In the following table I have gathered the effective electron mass and band gap of 12 crystals of three elements, which were obtained from WC calculations carried out in Quantum ESPRESSO 7.5. For the structures, I used geometries that had been relaxed earlier with PBE. The column for mean atomic mass follows from the formula alone and is therefore not a calculated result.

```
crystal           mean atomic mass (u)  electron mass (mₑ)  band gap (eV)
CdPbTe2 (P3m1)                  143.70                0.17           0.42
BiAsO4 (Cmcm)                    57.98                0.49           1.83
Na2SeO4 (Fddd)                   26.99                0.55           3.32
NaS2N (Imm2)                     25.28                1.69           0.46
Al4AsP3 (Amm2)                   34.47                0.30           1.22
MgSiAs2 (Pna2_1)                 50.56                0.37           1.30
MgCd3S4 (P-43m)                  61.22                0.15           1.38
Pb3SeS2 (I4/mmm)                127.45                0.13           0.33
In2CdS4 (spinel)                 67.18                0.09           0.86
MgCd3Se4 (P-43m)                 84.68                0.08           0.82
Al2SbAs (Pmc2_1)                 62.66                0.12           0.77
Na2SO4 (Fddd)                    20.29                0.53           4.99
```

At 1.69 mₑ, the effective electron mass of NaS2N is the largest in the table, whereas MgCd3Se4 has the smallest effective electron mass, with 0.08 mₑ. There is a tendency in the table for a larger effective electron mass to go together with a lower mean atomic mass, even if not every crystal fits it. An example that breaks the trend is CdPbTe2, whose effective electron mass of 0.17 mₑ is larger than the 0.09 mₑ of In2CdS4, but whose mean atomic mass of 143.70 u is higher than the 67.18 u of In2CdS4. The mean effective electron mass of the other crystals is 0.21 mₑ, while the 3 that contain sodium reach a mean of 0.92 mₑ.